# Results for crystals of space group Cmmm that contain silicon: minimum optical phonon frequency and bulk modulus

We ran MACE-MPA-0 calculations in MACE for 10 crystals of space group Cmmm that contain silicon, and the table gives their minimum optical phonon frequency and bulk modulus.

| crystal | min. optical phonon at Γ (cm⁻¹) | bulk modulus (GPa) |
|---|---|---|
| Co3RuSi8 | 61.6 | 173 |
| TiSi2SnO8 | 156.2 | 233 |
| HfSiO4 | 145.2 | 230 |
| ZrSiO4 | 143.0 | 227 |
| HfWSi4 | 109.3 | 173 |
| LaGdRu4Si4 | 82.6 | 126 |
| Zr2TiSiO8 | -111.2 | 208 |
| TiSiO4 | 174.7 | 249 |
| Hf2SiGeO8 | 54.7 | 212 |
| LaZnNiSi | 61.9 | 81 |

There is a tendency for the bulk modulus to be higher in crystals whose minimum optical phonon frequency is higher. Compare LaGdRu4Si4 with Zr2TiSiO8. With 82.6 cm⁻¹, LaGdRu4Si4 has a higher minimum optical phonon frequency than Zr2TiSiO8 (-111.2 cm⁻¹), and still its bulk modulus of 126 GPa is lower than that of Zr2TiSiO8, which is 208 GPa. TiSiO4 tops the table in minimum optical phonon frequency with 174.7 cm⁻¹, while Zr2TiSiO8 comes last with -111.2 cm⁻¹.

In the table above, a negative phonon frequency stands for an imaginary one, which means the structure is not stable in this form.